Calculated values of volume per atom and band gap across crystals of space group P2_12_12_1

For 17 crystals of space group P2_12_12_1, we report the volume per atom and band gap as obtained from calculations with PBEsol, run in VASP. The mean atomic mass listed here follows from the formula and is therefore independent of the calculations.

| crystal | volume per atom (Å³) | mean atomic mass (u) | band gap (eV) |
|---|---|---|---|
| ZrHfO4 | 11.482 | 56 | 3.63 |
| SeO2 | 14.559 | 37 | 3.16 |
| La2WO6 | 14.586 | 62 | 3.33 |
| Na2GeO2 | 14.779 | 30 | 2.64 |
| SiO2 | 14.920 | 20 | 5.55 |
| TeO2 | 14.934 | 53 | 2.86 |
| Na2SnO2 | 16.344 | 39 | 2.30 |
| Na2PbO2 | 16.663 | 57 | 2.20 |
| Ag2S | 17.368 | 83 | 0.00 |
| Ag2Se | 19.050 | 98 | 0.00 |
| LuAgSe2 | 22.877 | 110 | 0.99 |
| YAgSe2 | 23.717 | 89 | 1.02 |
| NaAs | 23.869 | 49 | 0.56 |
| NbSe2F | 23.895 | 67 | 0.53 |
| Rb2PbO2 | 24.583 | 82 | 2.38 |
| LaAgSe2 | 26.400 | 101 | 1.60 |
| Ba3B2As4 | 30.607 | 81 | 1.31 |

A larger band gap mostly goes together with a smaller volume per atom in this set, with some exceptions. One departure from this trend is LaAgSe2: its band gap of 1.60 eV is larger than that of Ag2S (0.00 eV), yet its volume per atom, 26.400 Å³, is larger than the 17.368 Å³ of Ag2S. Another case of this kind involves Ba3B2As4 and Ag2Se. With 1.31 eV, the band gap of Ba3B2As4 is larger than the 0.00 eV found for Ag2Se, and yet the volume per atom of Ba3B2As4 (30.607 Å³) is larger than that of Ag2Se (19.050 Å³).